### Table of defect formation energy, maximum shift of a host atom and outward shift of the neighbours for nitrogen vacancies in crystals that contain nitrogen

Below are the defect formation energy, maximum shift of a host atom and outward shift of the neighbours for 6 nitrogen vacancies in crystals that contain nitrogen. All values were calculated with PBE using Quantum ESPRESSO.

\begin{tabular}{lrrrrr}
\hline
crystal & crystal structure & defect & defect formation energy (eV) & max. shift of a host atom (Å) & mean outward shift of neighbours (Å) \\
\hline
Si3Ge3N8 & Pm & N vacancy (site 6 of 8), cell of 27 atoms & 2.903 & 0.14 & -0.06 \\
TaNbN2 & P-6m2 & N vacancy, cell of 35 atoms & 4.502 & 0.01 & 0.01 \\
Nb2N & P-31m & N vacancy (site 2 of 2), cell of 26 atoms & 3.751 & 0.04 & 0.02 \\
Sc2InN3 & P-3m1 & N vacancy (site 2 of 4), cell of 35 atoms & 1.213 & 0.06 & 0.03 \\
YSc2InN4 & C2/m & N vacancy (next to 2 In, 3 Sc and 1 Y), cell of 31 atoms & 2.190 & 0.16 & 0.06 \\
YSc2In2N5 & R3m & N vacancy (next to 6 Sc), cell of 29 atoms & 3.363 & 0.13 & 0.12 \\
\hline
\end{tabular}

The maximum shift of a host atom ranges from 0.01 Å for the N vacancy in TaNbN2 to 0.16 Å for the N vacancy in YSc2InN4. A larger maximum shift of a host atom mostly goes with a lower defect formation energy in this table. The N vacancy in Si3Ge3N8 goes against this tendency. Its maximum shift of a host atom is larger than that of the N vacancy in Sc2InN3 (0.14 Å against 0.06 Å), yet its defect formation energy, 2.903 eV, is higher than the 1.213 eV of the N vacancy in Sc2InN3. Grouping the crystals helps here: the 3 that contain indium have a mean maximum shift of a host atom of 0.12 Å, the rest a mean of 0.06 Å. All defects here are neutral. Their energies refer to atoms exchanged with the pure elements.